Formation energy and lattice parameter a of crystals of space group I4mm that contain nitrogen

For 18 crystals of space group I4mm that contain nitrogen we calculated the formation energy and lattice parameter a with PET-OMAD-S, using UPET, and the results are collected in the table below.

\begin{tabular}{lrr}
\hline
crystal & formation energy (eV/atom) & a (Å) \\
\hline
YScBN3 & -0.80 & 3.42 \\
YAlInN3 & -0.83 & 3.30 \\
Sc3InBN5 & -0.90 & 3.20 \\
Nb2VCN2 & -0.97 & 3.06 \\
Sc4GaIn2N7 & -1.13 & 3.19 \\
ScAlGaN3 & -1.14 & 3.05 \\
YScInN3 & -1.21 & 3.31 \\
ZrHfSiN3 & -1.24 & 3.10 \\
ZrTiMoN3 & -1.37 & 3.09 \\
Sc3AlInN5 & -1.40 & 3.14 \\
Hf2NbCN2 & -1.44 & 3.18 \\
YSc3InN5 & -1.54 & 3.26 \\
YScAlN3 & -1.55 & 3.23 \\
Zr3Hf3RuN7 & -1.62 & 3.19 \\
Hf2TiNb2N5 & -1.64 & 3.10 \\
ZrHf2Nb2N5 & -1.65 & 3.14 \\
Zr3Hf3WN7 & -1.66 & 3.18 \\
Zr3Hf3TiN7 & -1.93 & 3.18 \\
\hline
\end{tabular}

The formation energy is highest for YScBN3 (−0.80 eV/atom) and lowest for Zr3Hf3TiN7 (−1.93 eV/atom). No consistent trend links the lattice parameter a to the formation energy in these data. Taken as a group, the 7 crystals that contain hafnium average −1.60 eV/atom in formation energy, against −1.17 eV/atom for all other entries. Sc4GaIn2N7 and Zr3Hf3TiN7 have nearly the same lattice parameter a (3.19 Å and 3.18 Å), yet their formation energy differs clearly, −1.13 eV/atom against −1.93 eV/atom.